### A table of mean nearest-neighbour distance and band gap for crystals that contain sulfur

The mean nearest-neighbour distance and band gap given below for 14 crystals that contain sulfur come from calculations with SG4 in VASP 6.6.1.

| crystal | mean nearest-neighbour distance (Å) | band gap (eV) |
|---|---|---|
| ZnS (wurtzite) | 2.32 | 2.2 |
| Ga2TeSeS (Cc) | 2.38 | 1.7 |
| MgCdSeS (Pmm2) | 2.50 | 1.6 |
| AlAgS2 (P-4m2) | 2.33 | 1.5 |
| AlCuSeS (I2_12_12_1) | 2.30 | 1.3 |
| Cu2SiS3 (Cmc2_1) | 2.16 | 1.2 |
| ZnCdSeS (Pmm2) | 2.42 | 1.0 |
| Ba2HfSe2S2 (I4/mmm) | 2.72 | 0.5 |
| In4Cu4Se7S (Imm2) | 2.41 | 0.0 |
| InS (rock salt) | 2.79 | 0.0 |
| CdHgSeS (Pmm2) | 2.57 | 0.0 |
| In3CuSb2S2 (P-4m2) | 2.56 | 0.0 |
| Hg2SeS (P-4m2) | 2.58 | 0.0 |
| In2SeS (P4/nmm) | 2.77 | 0.0 |

Although the mean nearest-neighbour distance is almost identical for ZnS (2.32 Å) and AlCuSeS (2.30 Å), the band gap is 2.2 eV for the former and 1.3 eV for the latter. There is a general tendency for the band gap to be smaller where the mean nearest-neighbour distance is larger. Ga2TeSeS and Cu2SiS3 run against this tendency. Although the mean nearest-neighbour distance of Ga2TeSeS is larger, 2.38 Å as against 2.16 Å, its band gap (1.7 eV) is larger than that of Cu2SiS3 (1.2 eV). The same holds for Ba2HfSe2S2 relative to In4Cu4Se7S, where the mean nearest-neighbour distance is larger for Ba2HfSe2S2 (2.72 Å versus 2.41 Å) while the band gap is larger for Ba2HfSe2S2, at 0.5 eV against 0.0 eV. The mean band gap is 0.0 eV among the 4 crystals that contain indium and 1.1 eV among those that do not.